Using CP2K at the PBE level, we obtain the density of states near the Fermi level and mean nearest-neighbour distance of 15 films that contain nickel, listed in the table.

| crystal | crystal structure | film | DOS within 0.2 eV of the Fermi level (states/eV per atom) | mean nearest-neighbour distance (Å) |
|---|---|---|---|---|
| NiS2(001) | Pa-3 | 5.5 Å | 0.591 | 2.182 |
| CoNi2IrSi4(010) | – | 12 Å, Co at the surface | 0.483 | 2.297 |
| NiPtSi2(100) | Pmn2_1 | 7.0 Å | 0.436 | 2.329 |
| NiAs2(010) | Pnnm | 11.5 Å | 0.523 | 2.354 |
| NiGe(100) | Pnma | 10.8 Å | 0.466 | 2.386 |
| NiPdGe2(100) | Pmn2_1 | 7.1 Å | 0.453 | 2.408 |
| NiPtGe2(100) | Pmn2_1 | 7.3 Å | 0.515 | 2.427 |
| NiPd2IrGe2(010) | P2_1/m | 5.7 Å | 0.605 | 2.452 |
| CaNi2As2(100) | I4/mmm | 6.2 Å | 0.593 | 2.463 |
| BaNi2As2(001) | C2/m | 11.9 Å | 0.690 | 2.524 |
| AlNiPdBi(100) | Pmn2_1 | 8.3 Å | 0.529 | 2.533 |
| LaNiSi2(001) | Cmcm | 6.2 Å | 0.731 | 2.545 |
| Ni3Sn4(110) | C2/m | 7.8 Å | 0.698 | 2.581 |
| NiAuSn2(11-20) | P-3m1 | 12.5 Å | 0.611 | 2.642 |
| Hf2NiRu(110) | Heusler | 6.8 Å | 0.840 | 2.704 |

The table shows a tendency for the mean nearest-neighbour distance to increase with the density of states near the Fermi level. A case that does not fit is the comparison of NiS2(001) (density of states near the Fermi level 0.591 states/eV per atom, mean nearest-neighbour distance 2.182 Å) with NiPdGe2(100) (density of states near the Fermi level 0.453 states/eV per atom, mean nearest-neighbour distance 2.408 Å), where the higher density of states near the Fermi level is accompanied by a smaller mean nearest-neighbour distance. The largest value of the mean nearest-neighbour distance belongs to Hf2NiRu(110) (2.704 Å) and the smallest to NiS2(001) (2.182 Å).